**Density and elastic constant C11 across crystals that contain titanium**

The table below lists density and elastic constant C11 for 10 crystals that contain titanium. All values were calculated with PBE in VASP.

```
crystal	structure	density (g/cm³)	C11 (GPa)
TiNiF6	Fm-3m	3.1	208.50
TiAl5CoMo	P4/mmm	4.8	184.14
Ti3Sn	Cu3Au type	6.0	126.27
HfTiGe2O6	P4/mmm	6.1	275.76
TiAlCo2	P4/mmm	6.4	300.30
TiPbTeO2	P4/mmm	7.3	193.29
TiGaCu6	P4/mmm	8.0	156.86
PbTiO3	cubic perovskite	8.1	282.53
TiMo3	Pm-3n	8.7	395.40
TiAu	CsCl type	11.6	149.41
```

In this set, the elastic constant C11 doesn't follow the density in any clear direction.